Ionisation energy and band gap for a set of films that contain gallium

For this exercise we took 19 films that contain gallium and calculated their ionisation energy and band gap with HSE06@PBE, using GPAW. The results are in the table. We did not relax the structures in this step. They had already been relaxed with PBEsol.

| crystal | crystal structure | film | ionisation energy (eV) | band gap (eV) |
|---|---|---|---|---|
| GaAs(110) | zinc blende | 10.1 Å | 5.27 | 1.3 |
| Ga3As2P(100) | Pmn2_1 | 5.9 Å | 5.51 | 0.9 |
| AlGaO3(11-20) | R-3 | 9.8 Å | 8.40 | 4.1 |
| Ga3InAs2P2(010) | Cm | 4.0 Å | 5.74 | 2.3 |
| AlGaS3(100) | C2/m | 7.6 Å | 6.89 | 1.8 |
| GaAlN2(11-20) | R3m | 7.8 Å | 6.51 | 3.2 |
| AlGa2InO6(100) | – | 12 Å, In at the surface | 7.77 | 4.0 |
| TaGaO4(110) | I4_1/amd | 9.1 Å | 8.82 | 5.1 |
| Ga3SbAs2(010) | Cc | 10.7 Å | 5.03 | 1.4 |
| GaIn4P5(100) | Imm2 | 4.1 Å | 5.84 | 2.4 |
| Al2GaAs2P(11-20) | P3m1 | 5.9 Å | 5.76 | 1.0 |
| BaGa2As2(010) | P2_1/c | 9.9 Å | 3.69 | 1.2 |
| AlGaSbP(11-20) | R3m | 8.2 Å | 5.30 | 1.4 |
| AlGaAsP(11-20) | – | 8 Å, As at the surface | 5.64 | 1.7 |
| NaGaTe2(101) | I4/mcm | 10.4 Å | 5.33 | 1.5 |
| AlGaInAs3(010) | Imm2 | 4.1 Å | 5.59 | 2.1 |
| AlGaInN3(001) | P2_1 | 14.7 Å | 6.98 | 2.8 |
| GaSb(110) | zinc blende | 13.0 Å | 4.73 | 0.9 |
| Ga3AlN4(010) | Cm | 7.9 Å | 6.66 | 3.2 |

When we sorted the crystals by ionisation energy, the band gap mostly rose along with it: where the ionisation energy was higher, the band gap was usually larger too. The trend breaks for Al2GaAs2P(11-20) and NaGaTe2(101). Although the ionisation energy of Al2GaAs2P(11-20) is higher (5.76 eV, compared with 5.33 eV for NaGaTe2(101)), the band gap of Al2GaAs2P(11-20) is smaller (1.0 eV, compared with 1.5 eV).